**Values of density of states near the Fermi level and work function for a set of films that contain nitrogen**

Each row of the table is one of 10 films that contain nitrogen. The density of states near the Fermi level and work function are given for each. The calculations used r2SCAN+SOC and were run in the unnamed code. Keep in mind where the structures come from. They were relaxed earlier with PBEsol.

| crystal | crystal structure | film | DOS within 0.2 eV of the Fermi level (states/eV per atom) | work function (eV) |
|---|---|---|---|---|
| Zr2CN(110) | P4/mmm | 11.5 Å | 0.225 | 2.75 |
| Nb4CN2(100) | I-4m2 | 4.4 Å | 0.551 | 3.22 |
| HfTiCN(11-20) | R3m | 9.4 Å | 0.369 | 3.23 |
| Hf2CN(10-10) | P-3m1 | 11.0 Å | 0.455 | 3.45 |
| TaNbN(11-20) | P3m1 | 7.7 Å | 0.544 | 3.62 |
| ZrTiN(100) | Cmmm | 3.5 Å | 0.769 | 3.78 |
| Zr2NbC2N(10-10) | P-3m1 | 5.6 Å | 0.596 | 3.79 |
| Zr3Hf2N5(100) | C2/m | 4.6 Å | 0.198 | 3.94 |
| TiMoN2(10-10) | P-3m1 | 9.8 Å | 0.412 | 4.19 |
| Ta2CN(100) | Imm2 | 6.0 Å | 0.560 | 4.48 |

Start with the extremes. Ta2CN(100) has the largest work function in the table, at 4.48 eV. Zr2CN(110) has the smallest, at 2.75 eV. Now compare work function and density of states near the Fermi level. In this table there is no clear relation between them.